For this entry we calculated the band gap, mean nearest-neighbour distance and density of 13 crystals of space group P-4m2, using r2SCAN as implemented in VASP 6.6.1. The mean atomic mass column is taken from the formula, not from any of the runs.

```
crystal	band gap (eV)	mean nearest-neighbour distance (Å)	mean atomic mass (u)	density (g/cm³)
Li3MgTl4	0.000	3.020	108	7.793
Ga3InSb4	0.170	2.686	101	5.541
Mg2PbP2	0.000	2.686	64	4.805
Zn3Ni3Au2	0.000	2.624	96	12.004
Fe3Ni3Pt2	0.000	2.582	92	12.202
NbIr2Mo5	0.000	2.569	120	12.700
Ca3Hf3Sn2C2	0.000	2.497	92	7.371
Ga3CuP2Te2	0.577	2.448	74	5.198
Si14GePb	0.203	2.377	42	3.294
MgZnS2	3.237	2.372	38	3.033
SiSnC2	1.396	1.986	43	5.460
ScAlN2	2.503	1.969	25	3.347
AlB2N3	2.876	1.663	15	3.453
```

Where the band gap is larger, the mean nearest-neighbour distance is usually smaller. For Ga3InSb4 and NbIr2Mo5 the rule breaks down. The band gap is 0.170 eV for Ga3InSb4 and 0.000 eV for NbIr2Mo5, while the mean nearest-neighbour distance is 2.686 Å for Ga3InSb4 and 2.569 Å for NbIr2Mo5, so the mean nearest-neighbour distance of Ga3InSb4 is larger.